## Computed values of minimum direct gap and electron affinity for films that contain oxygen

Calculations with HSE06@PBE in GPAW 26.7.0 yield the minimum direct gap and electron affinity of 10 films that contain oxygen, which the table collects. All structures used here had first been relaxed with PBEsol.

<table>
<tr><th>crystal</th><th>crystal structure</th><th>film</th><th>minimum direct gap (eV)</th><th>electron affinity (eV)</th></tr>
<tr><td>ZrO2(010)</td><td>P2_1/c</td><td>10.4 Å</td><td>3.5</td><td>1.29</td></tr>
<tr><td>Bi2SeO2(101)</td><td>I4/mmm</td><td>11.1 Å</td><td>2.2</td><td>2.99</td></tr>
<tr><td>MgZn2SnO4(010)</td><td>–</td><td>11 Å, Sn at the surface</td><td>3.2</td><td>3.15</td></tr>
<tr><td>AlAgO2(11-20)</td><td>P6_3/mmc</td><td>4.3 Å</td><td>2.9</td><td>3.41</td></tr>
<tr><td>Li2TaNbO6(010)</td><td>Amm2</td><td>13.1 Å</td><td>5.4</td><td>3.48</td></tr>
<tr><td>Mg2Cd3O5(110)</td><td>–</td><td>9 Å, Mg at the surface</td><td>2.1</td><td>4.38</td></tr>
<tr><td>MgZn2O3(010)</td><td>Imm2</td><td>19.4 Å</td><td>3.3</td><td>4.39</td></tr>
<tr><td>Zn3CdO4(11-20)</td><td>P3m1</td><td>6.6 Å</td><td>2.7</td><td>4.68</td></tr>
<tr><td>CaSb2O6(11-20)</td><td>P-31m</td><td>7.9 Å</td><td>3.4</td><td>5.09</td></tr>
<tr><td>SnSiO4(010)</td><td>Pc</td><td>16.0 Å</td><td>4.6</td><td>5.16</td></tr>
</table>

With 5.4 eV, Li2TaNbO6(010) has the largest minimum direct gap of all, while the minimum direct gap of Mg2Cd3O5(110), 2.1 eV, is the smallest in the table. Between electron affinity and minimum direct gap, the values in the table reveal no clear connection.